The data set covers 15 crystals of space group Cm. For each of them it gives the band gap and volume per atom, calculated with PBEsol using Quantum ESPRESSO.

```
crystal      band gap (eV)  volume per atom (Å³)
In2Ag2Si             0.000                19.478
Nb3AsP2              0.000                16.087
AlGaB2N4             3.909                 8.273
InAuPd3              0.000                16.211
TiMn2MoO7            0.336                13.032
AlCo                 0.000                11.720
GaIn3N4              0.000                14.331
Co2Ni                0.000                10.377
Ti2CN                0.000                 9.588
MgCd2O3              0.521                14.657
ZnCdO2               0.000                13.835
Zn5PbSe3S3           0.883                22.741
AuHgPbAs2            0.000                23.627
Sc2Al3In2N7          2.324                10.435
AlGaSbP              0.283                24.183
```

Between band gap and volume per atom there is no evident trend across the listed crystals. At the top end of the volume per atom range stands AlGaSbP with 24.183 Å³. The bottom end is AlGaB2N4 with 8.273 Å³. Averaged over the 4 crystals that contain nitrogen, the volume per atom is 10.657 Å³, against 16.904 Å³ for the rest.